## Films with (11-20) faces: computed surface energy and mean nearest-neighbour distance

The table below gives the surface energy and mean nearest-neighbour distance of 10 films with (11-20) faces, all calculated with PET-OMat-S in UPET 0.3.1.

\begin{tabular}{lrrrr}
\hline
crystal & crystal structure & film & surface energy (J/m²) & mean nearest-neighbour distance (Å) \\
\hline
Sn2TeSe(11-20) & R-3m & 6.5 Å & 0.414 & 2.9355 \\
ScAlP2(11-20) & P3m1 & 4.0 Å & 0.676 & 2.3582 \\
Cd5SeS4(11-20) & R3m & 4.2 Å & 0.264 & 2.4975 \\
GaAlAs2(11-20) & P3m1 & 10.0 Å & 0.561 & 2.4618 \\
AlAs(11-20) & wurtzite & 10.0 Å & 0.637 & 2.4547 \\
Cd4Te2SeS(11-20) & R3m & 11.0 Å & 0.182 & 2.6754 \\
MgZnO2(11-20) & R-3m & 6.1 Å & 1.626 & 2.0155 \\
CrCdSe2(11-20) & R3m & 4.2 Å & 0.236 & 2.5189 \\
MgZn4S5(11-20) & R3m & 3.9 Å & 0.335 & 2.2790 \\
TaNbN2(11-20) & P-6m2 & 8.8 Å & 2.669 & 2.1531 \\
\hline
\end{tabular}

Of the crystals in the table, Sn2TeSe(11-20) has the largest mean nearest-neighbour distance, 2.9355 Å, and MgZnO2(11-20) the smallest mean nearest-neighbour distance, 2.0155 Å. There is a tendency for the surface energy to be lower in crystals whose mean nearest-neighbour distance is larger.

Compare Sn2TeSe(11-20) with Cd5SeS4(11-20): mean nearest-neighbour distance 2.9355 Å against 2.4975 Å, surface energy 0.414 J/m² against 0.264 J/m². The mean nearest-neighbour distance of Sn2TeSe(11-20) is larger, and still its surface energy is higher. A further exception is GaAlAs2(11-20) compared with MgZn4S5(11-20). GaAlAs2(11-20) has the larger mean nearest-neighbour distance (2.4618 Å versus 2.2790 Å), while its surface energy of 0.561 J/m² is higher than that of MgZn4S5(11-20), which is 0.335 J/m².